For 10 point defects in crystals that contain cobalt, density of states near the Fermi level and maximum atomic spin moment were computed with r2SCAN, using the unnamed plane-wave code, and are collected below. The geometries used here come from an earlier relaxation with PBEsol.

| crystal | crystal structure | defect | DOS within 0.4 eV of the Fermi level (states/eV per atom) | max. spin moment of an atom (μB) |
|---|---|---|---|---|
| Al2CoCu | P4/mmm | Al-on-Cu antisite, cell of 32 atoms | 0.24 | 0.77 |
| Fe4Co3Rh | P4/mmm | Co vacancy (site 3 of 3), cell of 31 atoms | 0.42 | 3.18 |
| Co3Ag3Sb2 | P4mm | 25% Sn | 0.54 | 2.04 |
| Mn2Co2N | Cmmm | C-doped, cell of 25 atoms | 0.57 | 2.53 |
| CoAg | R-3m | Mg-doped, cell of 32 atoms | 0.57 | 2.05 |
| Fe2Co3Cu3 | P4mm | Co vacancy (next to 4 Co, 4 Cu and 4 Fe), cell of 31 atoms | 0.60 | 2.98 |
| Ti5In2CoN2 | I4/mmm | 5% Zr | 0.71 | 1.36 |
| Co5Cu | Pmn2_1 | 5% Fe | 0.72 | 2.88 |
| Co3Ni4Cu3 | P3m1 | 16.7% Fe | 0.73 | 2.83 |
| CoNi4Ru3 | P2/m | Rh-doped, cell of 32 atoms | 1.14 | 2.11 |

Of all entries, the Co vacancy in Fe4Co3Rh comes out with the largest maximum atomic spin moment (3.18 μB) and the Al-on-Cu antisite in Al2CoCu with the smallest maximum atomic spin moment (0.77 μB). Knowing the density of states near the Fermi level of a crystal here says little about its maximum atomic spin moment. Ti5In2CoN2 with 5% Zr and Co5Cu with 5% Fe have nearly the same density of states near the Fermi level (0.71 states/eV per atom and 0.72 states/eV per atom), but their maximum atomic spin moment differs clearly: 1.36 μB against 2.88 μB.